Table of ionisation energy, electron affinity and band gap for films with (110) faces

VASP calculations with HSE06 supplied the ionisation energy, electron affinity and band gap of the 11 films with (110) faces tabulated below. Relaxed structures served as input, obtained beforehand with r2SCAN.

\begin{tabular}{lrrrrr}
\hline
crystal & crystal structure & film & ionisation energy (eV) & electron affinity (eV) & band gap (eV) \\
\hline
TiO2(110) & rutile & 13.0 Å & 8.35 & 4.78 & 3.6 \\
ThSiO4(110) & I4\_1/amd & 10.1 Å & 8.08 & 2.27 & 5.8 \\
CuBr(110) & zinc blende & 6.1 Å & 6.33 & 3.87 & 2.5 \\
ZnO(110) & rock salt & 12.1 Å & 6.18 & 4.55 & 1.6 \\
AlAs(110) & zinc blende & 6.0 Å & 5.80 & 4.82 & 1.0 \\
TlCuSe2(110) & I-42d & 8.3 Å & 5.42 & 4.69 & 0.7 \\
GaN(110) & rock salt & 10.5 Å & 5.23 & 4.40 & 0.8 \\
GaSb(110) & zinc blende & 11.0 Å & 4.88 & 3.75 & 1.1 \\
NaH(110) & rock salt & 8.5 Å & 4.73 & 1.15 & 3.6 \\
YPtSb(110) & half-Heusler & 4.6 Å & 3.59 & 3.06 & 0.5 \\
CsNa2Bi(110) & Heusler & 11.5 Å & 2.48 & 2.03 & 0.5 \\
\hline
\end{tabular}

A higher ionisation energy goes, on the whole, with a larger band gap. Compared with NaH(110), AlAs(110) has a higher ionisation energy, 5.80 eV against 4.73 eV. Even so, its band gap of 1.0 eV is smaller than that of NaH(110), 3.6 eV. The 3 crystals that contain oxygen have a mean band gap of 3.7 eV. The others average 1.3 eV.